The table lists the electron affinity, minimum direct gap and ionisation energy of 11 films that contain aluminium. All values were calculated with PBE+D3 in VASP. All calculations start from structures that had been relaxed with PBE.

| crystal | crystal structure | film | electron affinity (eV) | minimum direct gap (eV) | ionisation energy (eV) |
|---|---|---|---|---|---|
| Al2BiAs(11-20) | P3m1 | 10.7 Å | 3.79 | 0.9 | 4.551 |
| Al2InAs2P(100) | Imm2 | 8.2 Å | 4.06 | 1.6 | 5.302 |
| Al5Ga5In5Sb6As9(010) | – | 10 Å, Sb at the surface | 4.08 | 0.4 | 4.350 |
| AlGaInAs3(010) | – | 10 Å, As at the surface | 4.15 | 0.9 | 4.955 |
| AlGa2As3(11-20) | P3m1 | 10.2 Å | 4.22 | 1.1 | 5.051 |
| Al5Ga5In5As9P6(010) | – | 10 Å, P at the surface | 4.27 | 1.0 | 5.097 |
| Al3InSb2P2(010) | Cm | 10.6 Å | 4.29 | 1.0 | 5.137 |
| AlGa2P3(010) | Imm2 | 11.7 Å | 4.30 | 1.8 | 5.500 |
| InAlN2(11-20) | P3m1 | 10.0 Å | 4.30 | 1.0 | 5.280 |
| Al2AsP(11-20) | R3m | 11.9 Å | 4.36 | 1.5 | 5.476 |
| Al3As2P(11-20) | P3m1 | 6.0 Å | 5.05 | 0.5 | 5.415 |

The data show a tendency for the electron affinity and the ionisation energy to move together. A crystal with a larger electron affinity mostly has a higher ionisation energy. A counterexample is found in AlGa2As3(11-20) and Al2InAs2P(100). With 4.22 eV against 4.06 eV, AlGa2As3(11-20) has the larger electron affinity. With 5.051 eV against 5.302 eV, its ionisation energy is still lower than that of Al2InAs2P(100).

The mean electron affinity is 4.39 eV over the 6 crystals that contain phosphorus. Over all other crystals it is 4.11 eV. Across the table, the electron affinity is largest for Al3As2P(11-20) and smallest for Al2BiAs(11-20). The two values are 5.05 eV and 3.79 eV.